# Density, band gap and volume per atom in crystals that contain germanium, calculated values

Below are 10 crystals that contain germanium. The columns give their density, band gap and volume per atom. These values come from r2SCAN+rVV10 calculations in VASP. The mean atomic mass is a property of the formula. The calculations do not produce it.

| crystal | structure | mean atomic mass (u) | density (g/cm³) | band gap (eV) | volume per atom (Å³) |
|---|---|---|---|---|---|
| GaGe2BiSe5 | P3m1 | 91.0 | 6.22 | 0.0 | 24.29 |
| GePbC2 | R3m | 76.0 | 8.26 | 0.0 | 15.28 |
| SiGe3C2 | P3m1 | 45.0 | 4.88 | 0.0 | 15.30 |
| GePbC | P-3m1 | 97.3 | 8.02 | 0.0 | 20.15 |
| SiGe | Pmma | 50.4 | 3.93 | 0.6 | 21.29 |
| SiGe | P3m1 | 50.4 | 3.92 | 0.6 | 21.31 |
| ScGeBi3Te7 | P3m1 | 136.5 | 6.95 | 1.0 | 32.62 |
| PdGeS3 | C2/m | 55.0 | 4.28 | 1.3 | 21.35 |
| ZrSi3GeSnN8 | Pm | 34.2 | 4.60 | 2.4 | 12.35 |
| ZnGe2H6 | P2_1/c | 24.1 | 3.07 | 2.7 | 13.03 |

The band gap mostly falls as the density grows. A few crystals may break this pattern. ZrSi3GeSnN8 and SiGe (P3m1) go against this tendency. ZrSi3GeSnN8 has the higher density, 4.60 g/cm³ against 3.92 g/cm³. Yet its band gap is larger, 2.4 eV against 0.6 eV. 3 crystals contain carbon. Their mean band gap is 0.0 eV. The mean for the others is 1.2 eV.